## Minimum optical phonon frequency, volume per atom and shear modulus of crystals of space group C2

This table lists the minimum optical phonon frequency, volume per atom and shear modulus of 12 crystals of space group C2. The values were calculated with SevenNet-0 in SevenNet.

```
crystal     min. optical phonon at Γ (cm⁻¹)  volume per atom (Å³)  shear modulus (GPa)
Si5SnC6                               178.8                  11.4                110.4
ScAlSi2O7                             125.1                  10.7                 75.0
LuScSi2O7                             115.3                  12.2                 65.3
TiNbSi3Ge                             100.3                  15.0                 57.2
TiNbSi2Ge2                             94.5                  15.5                 57.9
Nb4AsP3                                92.6                  16.7                 62.2
Hf2Si3Ge                               77.8                  16.5                 50.0
Sr5Zr3Si8                              71.5                  23.9                 28.1
ZrHf5N2                                67.7                  17.7                 38.2
LaYSi2O7                               66.2                  14.1                 45.8
Ga2In4As5P                             52.9                  27.0                 20.5
Al8Cu3Rh                               48.7                  15.0                  5.9
```

In most cases, a higher minimum optical phonon frequency goes with a higher shear modulus. The trend does not hold for TiNbSi3Ge and Nb4AsP3. TiNbSi3Ge has a minimum optical phonon frequency of 100.3 cm⁻¹, while Nb4AsP3 has 92.6 cm⁻¹. However, TiNbSi3Ge has a shear modulus of 57.2 GPa, which is lower than the 62.2 GPa of Nb4AsP3. Of the crystals in the table, 8 contain silicon. Their mean shear modulus is 61.2 GPa. The mean shear modulus of all others is 31.7 GPa. These results do not prove that the crystals can be made. Some of the crystals exist only on paper.